Mean nearest-neighbour distance, band gap and formation energy of crystals of space group I-4m2

Using VASP at the r2SCAN level, we obtain the mean nearest-neighbour distance, band gap and formation energy for 7 crystals of space group I-4m2. The table below summarizes them.

| crystal | mean nearest-neighbour distance (Å) | band gap (eV) | formation energy (eV/atom) |
|---|---|---|---|
| ScNbO4 | 1.99 | 2.5 | -3.37 |
| YSc2AlN4 | 2.18 | 0.8 | -1.76 |
| ZrHf2TiN4 | 2.22 | 0.0 | -1.97 |
| GaInAsP | 2.47 | 0.6 | -0.39 |
| AlGa2SbAs2 | 2.50 | 0.7 | -0.41 |
| Zn5Te4Se | 2.60 | 1.6 | -0.61 |
| TlAgS2 | 2.62 | 0.0 | 0.05 |

TlAgS2 shows the largest mean nearest-neighbour distance in the table (2.62 Å), while ScNbO4 shows the smallest (1.99 Å). On the whole, the formation energy grows with the mean nearest-neighbour distance, although the trend admits exceptions. Compare Zn5Te4Se with GaInAsP. The mean nearest-neighbour distance of Zn5Te4Se is larger (2.60 Å against 2.47 Å), while its formation energy is lower (-0.61 eV/atom against -0.39 eV/atom).